Results for crystals of space group Cmc2_1: volume per atom and band gap

Below are the calculated volume per atom and band gap of 10 crystals of space group Cmc2_1. The calculations used PBEsol as implemented in VASP 6.6.1. The mean atomic mass is not a result of the calculations, but follows directly from the chemical formula.

| crystal | volume per atom (Å³) | band gap (eV) | mean atomic mass (u) |
|---|---|---|---|
| YAl3N4 | 12.0 | 2.7 | 28 |
| ScAl2N3 | 11.5 | 2.9 | 23 |
| GaAl3N4 | 10.7 | 3.5 | 26 |
| AlIn2N3 | 13.6 | 0.9 | 50 |
| Ga3AlN4 | 11.1 | 2.4 | 37 |
| Si2N2O | 12.0 | 4.9 | 20 |
| Y2AlN3 | 14.6 | 1.6 | 41 |
| ScAl3N4 | 11.3 | 3.6 | 23 |
| Ga2InAs3 | 24.4 | 0.2 | 80 |
| Ga2InN3 | 12.6 | 1.0 | 49 |

The band gap ranges from 0.2 eV for Ga2InAs3 to 4.9 eV for Si2N2O. In most pairs of crystals, the one with the higher mean atomic mass has the smaller band gap. A departure from this pattern is seen for GaAl3N4 and ScAl2N3. Their mean atomic masses are 26 u and 23 u, so GaAl3N4 has the higher mean atomic mass, but the band gaps are 3.5 eV and 2.9 eV, so the band gap of GaAl3N4 is larger.